We start with 13 crystals of space group Pmm2. Their Young's modulus, volume per atom and transverse speed of sound were calculated with MACE-MPA-0 in MACE, and the table shows the results.

```
crystal	Young's modulus (GPa)	volume per atom (Å³)	transverse speed of sound (km/s)
Al2GaInSb4	59.59	31.28	2.186
Zn4Te2SeS	60.08	25.81	2.137
Al3InSbAs2P	76.92	25.46	2.689
ZnCdFeNi	91.91	14.52	2.016
TiTaSi2	123.57	15.17	2.449
FeCo2Pd3	181.32	13.65	2.616
NiIrSi2	184.46	12.64	2.624
NaLaTi2O6	185.50	11.99	3.839
MnCo7	213.12	10.92	3.091
Fe3CoNi5Pd3	227.86	12.49	3.076
MnCoNi5Os	265.64	11.71	3.124
HfSi2GeO8	334.92	9.56	4.591
NbW2MoC4	454.39	10.62	3.825
```

Crystals with a larger volume per atom tend to have a lower Young's modulus, although the trend is not strict. One exception is worth pointing out: TiTaSi2 has a larger volume per atom than ZnCdFeNi (15.17 Å³ against 14.52 Å³), but its Young's modulus is higher, 123.57 GPa compared with 91.91 GPa.

Whether all of these crystals can be made is not something these calculations can answer. Some of them exist only on paper.